Here are 10 crystals of space group I-42d with their minimum direct gap and mean nearest-neighbour distance. Every value comes from an r2SCAN+D3(BJ)-ATM calculation run in the unnamed code.

<table>
<tr><th>crystal</th><th>minimum direct gap (eV)</th><th>mean nearest-neighbour distance (Å)</th></tr>
<tr><td>MgGeSb2</td><td>0.76</td><td>2.68</td></tr>
<tr><td>InAgSe2</td><td>0.41</td><td>2.61</td></tr>
<tr><td>MgCdSe2</td><td>2.17</td><td>2.58</td></tr>
<tr><td>CdGeAs2</td><td>0.17</td><td>2.49</td></tr>
<tr><td>MgGeAs2</td><td>1.29</td><td>2.47</td></tr>
<tr><td>MgGeP2</td><td>1.70</td><td>2.38</td></tr>
<tr><td>CuBSe2</td><td>1.69</td><td>2.15</td></tr>
<tr><td>SiS2</td><td>3.55</td><td>2.13</td></tr>
<tr><td>MgGeN2</td><td>3.24</td><td>1.92</td></tr>
<tr><td>CO2</td><td>8.97</td><td>1.39</td></tr>
</table>

MgGeSb2 has the largest mean nearest-neighbour distance in the table, at 2.68 Å, and CO2 the smallest, at 1.39 Å. Here mean nearest-neighbour distance and minimum direct gap pull in opposite directions. Where the mean nearest-neighbour distance is larger, the minimum direct gap is usually smaller. The trend does not hold for MgGeSb2 and CdGeAs2. With 2.68 Å against 2.49 Å, MgGeSb2 is the one whose mean nearest-neighbour distance is larger, but its minimum direct gap is larger (0.76 eV against 0.17 eV).